Calculations with PBEsol, carried out in the unnamed code, give the shortest interatomic distance and c/a ratio of the 19 crystals of three elements listed below. The mean atomic mass in the table is not a result of the calculations but follows from the formula.

```
crystal,structure,shortest distance (Å),mean atomic mass (u),c/a
TlInTe2,I4/mcm,2.827,143.6,0.849
CaCd2P2,P-3m1,2.596,65.4,1.632
ZnSnAs2,chalcopyrite,2.449,83.5,2.010
Sn2Rh3S2,R-3m,2.294,87.2,2.358
CaFe2As2,I4/mmm,2.279,60.3,2.593
Nb2AlC,P6_3/mmc,2.168,56.2,4.477
Ti2SnC,P6_3/mmc,2.123,56.6,4.346
Ti2CdC,P6_3/mmc,2.094,55.0,4.678
SrZrO3,I4/mcm,2.081,45.4,1.451
V2AsC,P6_3/mmc,2.051,47.2,3.680
LaWN3,R-3c,2.003,73.0,2.417
V2AlC,P6_3/mmc,1.998,35.2,4.526
AlCr2C,P6_3/mmc,1.940,35.7,4.481
TaO2F,P4_2/mmc,1.927,58.0,1.955
TiGeO3,R-3,1.898,33.7,3.968
TiZnO3,R-3,1.869,32.2,2.731
LuAlO3,P6_3/mmc,1.828,50.0,3.409
Tl2GeF6,P-3m1,1.822,66.2,0.839
CaMnF6,R-3,1.815,26.1,2.628
```

Among these crystals, the largest shortest interatomic distance belongs to TlInTe2 (2.827 Å) and the smallest shortest interatomic distance to CaMnF6 (1.815 Å). A tendency can be seen for the mean atomic mass to be higher in crystals whose shortest interatomic distance is larger.

Compared with Tl2GeF6, SrZrO3 has the larger shortest interatomic distance (2.081 Å against 1.822 Å). Even so, its mean atomic mass is lower: 45.4 u against 66.2 u. Taken on their own, the 3 crystals that contain fluorine give a mean shortest interatomic distance of 1.855 Å, against 2.156 Å for the rest.